Calculations with SevenNet-0 in SevenNet provide the mean nearest-neighbour distance and surface energy of the 15 films that contain tellurium gathered in the table below.

| crystal | crystal structure | film | mean nearest-neighbour distance (Å) | surface energy (J/m²) |
|---|---|---|---|---|
| Sc2TeSe2(100) | I-4m2 | 8.2 Å | 2.63 | 0.24 |
| FeTe2(001) | Pnnm | 9.6 Å | 2.46 | 0.86 |
| TlBiTe2(10-10) | R-3m | 5.3 Å | 3.07 | 0.15 |
| GeTe(11-20) | R3m | 6.3 Å | 2.72 | 0.33 |
| InTe(001) | rock salt | 9.4 Å | 3.03 | 0.10 |
| BeTe(11-20) | wurtzite | 8.0 Å | 2.39 | 0.38 |
| NaBiTeSe(11-20) | R3m | 4.4 Å | 2.80 | 0.18 |
| MgCdTeS(11-20) | R3m | 6.5 Å | 2.52 | 0.30 |
| MgCd3Te2Se2(11-20) | P3m1 | 11.3 Å | 2.69 | 0.19 |
| GeSn2Te2Se(010) | P2_1/m | 8.7 Å | 2.80 | 0.13 |
| CdTe(10-10) | wurtzite | 12.1 Å | 2.81 | 0.15 |
| NiTe2(11-20) | CdI2 type | 5.8 Å | 2.48 | 0.39 |
| Cd5Te4Se(010) | R3m | 6.9 Å | 2.76 | 0.19 |
| Cu2TeSe(11-20) | P-6m2 | 10.1 Å | 2.49 | 0.12 |
| MgTe(10-10) | wurtzite | 11.9 Å | 2.76 | 0.28 |

The largest mean nearest-neighbour distance in the table belongs to TlBiTe2(10-10) and the smallest to BeTe(11-20), the two values being 3.07 Å and 2.39 Å. A tendency can be seen between the two properties, in that a larger mean nearest-neighbour distance usually comes with a lower surface energy. Compare Cd5Te4Se(010) and Cu2TeSe(11-20). Although the mean nearest-neighbour distance of Cd5Te4Se(010) is larger (2.76 Å against 2.49 Å), its surface energy (0.19 J/m²) is higher than the 0.12 J/m² of Cu2TeSe(11-20). With respect to mean nearest-neighbour distance, FeTe2(001) and NiTe2(11-20) are almost alike, at 2.46 Å and 2.48 Å, yet the surface energy is 0.86 J/m² for the one and 0.39 J/m² for the other.